**Calculated density and volume per atom of crystals of space group I4_1/amd**

The table lists density and volume per atom for 7 crystals of space group I4_1/amd, calculated with PBE in VASP 6.6.1. The mean atomic mass is not a calculated result. It follows from the chemical formula.

| crystal | density (g/cm³) | volume per atom (Å³) | mean atomic mass (u) |
|---|---|---|---|
| Li2H | 0.7 | 11.65 | 5 |
| Zn2H | 5.9 | 12.28 | 44 |
| MoS2 | 5.1 | 17.49 | 53 |
| BiVO4 | 6.1 | 14.72 | 54 |
| TeS2 | 4.7 | 22.43 | 64 |
| BeRh2 | 9.5 | 12.56 | 72 |
| Ru | 10.8 | 15.50 | 101 |

Crystals with a higher density tend to have a higher mean atomic mass as well. The tendency does not hold for Zn2H compared with TeS2. With density values of 5.9 g/cm³ and 4.7 g/cm³, their mean atomic masses are 44 u and 64 u, so the mean atomic mass of Zn2H is lower. Its heavier atoms would make TeS2 denser than Zn2H if both packed equally tightly. They do not: the volume per atom of TeS2 is 22.43 Å³, that of Zn2H 12.28 Å³, and this is what makes TeS2 the less dense crystal. The density ranges from 0.7 g/cm³ for Li2H to 10.8 g/cm³ for Ru.